Calculated maximum zone-centre phonon frequency without LO shift, lattice parameter a and minimum optical phonon frequency of crystals of space group P4_2/ncm

The table brings together 6 crystals of space group P4_2/ncm and their maximum zone-centre phonon frequency without LO shift, lattice parameter a and minimum optical phonon frequency, every figure the result of a calculation with PBE+D3(BJ), run in VASP.

| crystal | max. phonon at Γ, no LO shift (cm⁻¹) | a (Å) | min. optical phonon at Γ (cm⁻¹) |
|---|---|---|---|
| KH2N | 3346.82 | 4.96 | 47.12 |
| NaH2N | 3290.85 | 4.31 | 99.72 |
| AgH2N | 3256.76 | 4.00 | -187.38 |
| AuCl | 332.22 | 4.28 | 26.61 |
| AuBr | 240.03 | 4.20 | 21.18 |
| AuI | 198.51 | 4.27 | 18.63 |

The lattice parameter a and the minimum optical phonon frequency move together for most of these crystals, a larger lattice parameter a generally coming with a higher minimum optical phonon frequency. One pair that breaks the pattern is KH2N and NaH2N. Although KH2N has a larger lattice parameter a (4.96 Å, compared with 4.31 Å for NaH2N), its minimum optical phonon frequency is lower (47.12 cm⁻¹, compared with 99.72 cm⁻¹). KH2N has the largest lattice parameter a in the table, 4.96 Å, and AgH2N the smallest lattice parameter a, 4.00 Å.

In the table of phonon frequencies, a negative value stands for an imaginary frequency, which means the structure is not stable in this form.